Each row holds one of 18 point defects in crystals that contain nitrogen, with its distance to the site's neighbours and substitution energy as calculated by MACE-MPA-0+D3(BJ) in MACE.

```
crystal     crystal structure                                                             defect  mean distance to neighbours (Å)  substitution energy (eV)
Si2N2O                 Cmc2_1                                          S-doped, cell of 30 atoms                            2.153                       3.3
Si2GeN4                    Cc                                         Sb-doped, cell of 28 atoms                            2.030                       4.7
Al2In3As4N                R3m                                         Ga-doped, cell of 30 atoms                            2.467                       0.2
Al2Ga2P3N                  C2                                         Ge-doped, cell of 32 atoms                            2.391                       2.6
ScAl2InN4                 I-4  Sn-doped, −1% biaxial strain in the (001) plane, cell of 32 atoms                            2.108                       0.2
Ge3N4                   I-43d                                          C-doped, cell of 28 atoms                            1.897                       2.3
Mg2SiSnN4                  C2                                         Ge-doped, cell of 32 atoms                            1.882                       2.4
ZrNCl                    R-3m                                         Br-doped, cell of 24 atoms                            3.040                       0.4
In3P2N                     Pm                                          C-doped, cell of 24 atoms                            2.214                       1.8
YAl3N4                   P3m1                                          S-doped, cell of 32 atoms                            2.270                       1.1
Zr2SN2               P6_3/mmc                                         Cl-doped, cell of 30 atoms                            2.994                       0.3
ZrTiI2N2                 Pmm2                                         Se-doped, cell of 24 atoms                            2.674                       1.0
Al3B5N8                    Cm                                          O-doped, cell of 32 atoms                            1.626                      -1.9
Al3GaIn2N6               P3m1                                         Se-doped, cell of 36 atoms                            2.467                       1.3
ScAlGaN3                 P3m1                                         Cd-doped, cell of 36 atoms                            2.224                       2.6
Si5GeN8                    Pm                                          O-doped, cell of 28 atoms                            1.855                      -1.9
TiSi5N8                    Pm                                          O-doped, cell of 28 atoms                            1.821                      -2.4
YScAlN3                  P3m1                                          C-doped, cell of 24 atoms                            2.318                       4.0
```

The distance to the site's neighbours and the substitution energy show no clear relation in this table. At 4.7 eV, the substitution energy of Sb-doped Si2GeN4 is the highest in the table. O-doped TiSi5N8 sits at the other end with -2.4 eV. The distance to the site's neighbours hardly separates Ge-doped Mg2SiSnN4 (1.882 Å) from O-doped Si5GeN8 (1.855 Å), yet their substitution energies differ clearly, at 2.4 eV and -1.9 eV. Neutral defects only: the energies count atoms as exchanged with the pure elements.